The table lists elastic constant C11 and Young's modulus for 12 crystals of space group I4/mmm. All values were calculated with LDA in GPAW.

| crystal | C11 (GPa) | Young's modulus (GPa) |
|---|---|---|
| Sn | 67.2 | 38.2 |
| Sr2Hg | 49.8 | 38.2 |
| CuAgSn | 136.0 | 62.7 |
| SrCu2Se2 | 139.9 | 68.7 |
| SnPb2TeSe2 | 95.0 | 75.9 |
| Ge | 109.7 | 94.5 |
| Si | 144.0 | 116.7 |
| BaPd2P2 | 174.7 | 138.2 |
| NbW2 | 492.1 | 329.2 |
| TaW2 | 504.0 | 350.7 |
| W2Mo | 545.5 | 385.8 |
| C | 983.6 | 978.5 |

The elastic constant C11 follows the Young's modulus in most cases. A higher Young's modulus tends to mean a higher elastic constant C11. SnPb2TeSe2 goes against this: its Young's modulus is higher than that of CuAgSn (75.9 GPa against 62.7 GPa), yet its elastic constant C11 is lower (95.0 GPa against 136.0 GPa). C has the highest elastic constant C11 in the table, 983.6 GPa. Sr2Hg has the lowest elastic constant C11, 49.8 GPa. The 3 crystals that contain tungsten have a mean elastic constant C11 of 513.9 GPa. The others have a mean elastic constant C11 of 211.1 GPa.